Computed values of mean nearest-neighbour distance, density and band gap for crystals that contain cadmium

Listed below are 13 crystals that contain cadmium with their mean nearest-neighbour distance, density and band gap. The values were calculated in VASP at the SCAN level. The mean atomic mass was obtained from the formula of each crystal, not from the calculations.

| crystal | structure | mean nearest-neighbour distance (Å) | density (g/cm³) | band gap (eV) | mean atomic mass (u) |
|---|---|---|---|---|---|
| KCdCClO3 | P-6m2 | 1.8799 | 3.608 | 2.091 | 35.3 |
| Mg3Cd | P6_3/mmc | 3.0572 | 3.678 | 0.000 | 46.3 |
| Mg6InCd | P-6m2 | 3.0802 | 3.615 | 0.000 | 46.6 |
| CdF2 | fluorite | 2.3334 | 6.384 | 3.637 | 50.1 |
| ZnCdO2 | P3m1 | 2.0164 | 6.249 | 0.330 | 52.4 |
| Mg3Cd5Si4 | P-43m | 2.7347 | 4.886 | 0.000 | 62.3 |
| CdO | rock salt | 2.3583 | 8.129 | 0.000 | 64.2 |
| Mg2CdAg | Heusler | 2.8957 | 5.972 | 0.000 | 67.2 |
| ScCd3C | Pm-3m | 2.4979 | 6.666 | 0.000 | 78.8 |
| Cd3SeS2 | I-4m2 | 2.5617 | 5.049 | 1.235 | 80.1 |
| Cd2Si | antifluorite | 2.7662 | 6.444 | 0.000 | 84.3 |
| Mg2CdAu | Heusler | 2.8621 | 8.235 | 0.000 | 89.5 |
| Cd2TeSe | P-4m2 | 2.7121 | 5.656 | 0.801 | 107.8 |

Of the crystals in the table, Mg6InCd had the largest mean nearest-neighbour distance, at 3.0802 Å, and KCdCClO3 the smallest, at 1.8799 Å. Crystals with a larger band gap mostly had a smaller mean nearest-neighbour distance. One counterexample was Cd2TeSe, whose band gap of 0.801 eV was larger than that of CdO, at 0.000 eV. Its mean nearest-neighbour distance, 2.7121 Å, was nevertheless larger than the 2.3583 Å found for CdO. A further exception was found for Cd3SeS2 and ZnCdO2: Cd3SeS2 had the larger band gap (1.235 eV against 0.330 eV), yet its mean nearest-neighbour distance was larger than that of ZnCdO2 (2.5617 Å against 2.0164 Å).